## Outward shift of the neighbours and defect formation energy computed for point defects in crystals that contain indium

The following data cover 10 point defects in crystals that contain indium. For each crystal they give the outward shift of the neighbours and defect formation energy, calculated with PBE in VASP.

```
crystal      crystal structure                                               defect  mean outward shift of neighbours (Å)  defect formation energy (eV)
Al2GaIn3N6                P3m1  N vacancy (next to 1 Al and 3 In), cell of 35 atoms                                  0.04                         1.589
GaInAsP                    R3m                   P-on-Ga antisite, cell of 28 atoms                                  0.03                         2.226
ScAl2In3N6                P3m1    Al-on-In antisite (site 3 of 3), cell of 36 atoms                                 -0.22                        -3.161
Al3InN4                  P-43m                          N vacancy, cell of 31 atoms                                  0.01                         4.014
Sc2InN3                 I4/mmm  N vacancy (next to 1 In and 5 Sc), cell of 29 atoms                                  0.06                         2.841
AlGaIn2O6                P-6m2                  Al-on-In antisite, cell of 30 atoms                                 -0.19                        -2.937
Al2InP3                   Pmm2           Al vacancy (site 3 of 3), cell of 23 atoms                                 -0.33                         4.746
Al3In2SbAs4                R3m    Al-on-As antisite (site 3 of 4), cell of 30 atoms                                  0.02                         2.407
AlIn2P3                  P-3m1           P vacancy (next to 6 In), cell of 23 atoms                                  0.10                        -0.156
Ga2In2SbAs3                 Pm    Ga-on-As antisite (site 3 of 3), cell of 32 atoms                                 -0.05                         1.518
```

At 0.10 Å, the outward shift of the neighbours of the P vacancy in AlIn2P3 is the largest in the set. At -0.33 Å, that of the Al vacancy in Al2InP3 is the smallest. The table shows no clear relation between the outward shift of the neighbours and the defect formation energy.

All defects considered here carry no charge. Atoms are exchanged with the pure elements in computing their energies.